Calculations with revPBE in Quantum ESPRESSO give the band gap and electron affinity of the 8 films that contain oxygen listed in the table below. A word on the structures: they were relaxed with PBE before the calculations reported here.

| crystal | crystal structure | film | band gap (eV) | electron affinity (eV) |
|---|---|---|---|---|
| La2O3(0001) | P-3m1 | 12.4 Å | 3.99 | 1.4 |
| Zn2CdO3(010) | Imm2 | 20.4 Å | 0.57 | 5.3 |
| ZnO(110) | – | 10 Å, Zn at the surface | 1.25 | 4.6 |
| AlGa2InO6(100) | – | 12 Å, In at the surface | 2.39 | 4.1 |
| SiO2(001) | rutile | 8.1 Å | 2.53 | 4.2 |
| AlGaO3(100) | – | 12 Å, Al at the surface | 3.10 | 3.6 |
| ScAlGa2O6(100) | – | 12 Å, Sc at the surface | 3.44 | 2.9 |
| ZrHfO4(010) | Cmmm | 13.8 Å | 3.50 | 3.7 |

A larger band gap mostly goes together with a smaller electron affinity in this table, although some crystals depart from this. Exceptions exist, and SiO2(001) and AlGa2InO6(100) provide one. Although SiO2(001) has the larger band gap of the two, 2.53 eV against 2.39 eV, its electron affinity of 4.2 eV is larger than that of AlGa2InO6(100), 4.1 eV. The largest electron affinity in the table belongs to Zn2CdO3(010) (5.3 eV), the smallest to La2O3(0001) (1.4 eV).